The band gap and maximum atomic spin moment of the 6 crystals with the spinel structure in the following table are calculated values, obtained with r2SCAN as implemented in VASP. The geometries were taken from an earlier relaxation with PBEsol. The mean atomic mass listed in the table is not a result of the calculations but follows directly from the chemical formula.

| crystal | mean atomic mass (u) | band gap (eV) | max. spin moment of an atom (μB) |
|---|---|---|---|
| CaCr2O4 | 29.7 | 2.125 | 2.91 |
| GeNi2O4 | 36.3 | 2.067 | 1.65 |
| Cr2CdS4 | 49.2 | 1.138 | 3.04 |
| AlRu2O4 | 41.9 | 0.000 | 0.47 |
| Fe2HgS4 | 62.9 | 0.000 | 1.05 |
| Cr2NiS4 | 41.6 | 0.000 | 2.83 |

There is a general tendency for the mean atomic mass to be lower in crystals whose band gap is larger. This is not without exceptions. Cr2CdS4, whose band gap of 1.138 eV is larger than that of Cr2NiS4 (0.000 eV), has a mean atomic mass of 49.2 u, which is higher than the 41.6 u of Cr2NiS4. Among the 3 crystals that contain sulfur, the band gap averages 0.379 eV, whereas the others give a mean of 1.397 eV.